# Lattice parameter a and band gap for crystals of space group I-42m that contain antimony: calculated values

Listed below are 9 crystals of space group I-42m that contain antimony with their lattice parameter a and band gap. All values were calculated with PBE in CP2K 2026.2.

| crystal | a (Å) | band gap (eV) |
|---|---|---|
| Li3SbTe4 | 6.4723 | 0.6 |
| In4SbAs2P | 6.2679 | 0.0 |
| In4SbAsP2 | 6.2054 | 0.0 |
| Rb3SbSe4 | 7.7402 | 1.3 |
| Ga4SbAs2P | 5.8296 | 0.2 |
| Al2GaInSb4 | 6.3392 | 0.4 |
| Al4SbAs2P | 5.8090 | 1.2 |
| Ga4Bi2SbP | 6.1483 | 0.0 |
| Al4SbAs3 | 5.8687 | 1.2 |

The lattice parameter a ranges from 5.8090 Å for Al4SbAs2P to 7.7402 Å for Rb3SbSe4. No clear relation between the lattice parameter a and the band gap can be seen in this table.

Whether all of these crystals can actually be made is not shown by such calculations, and some exist only on paper.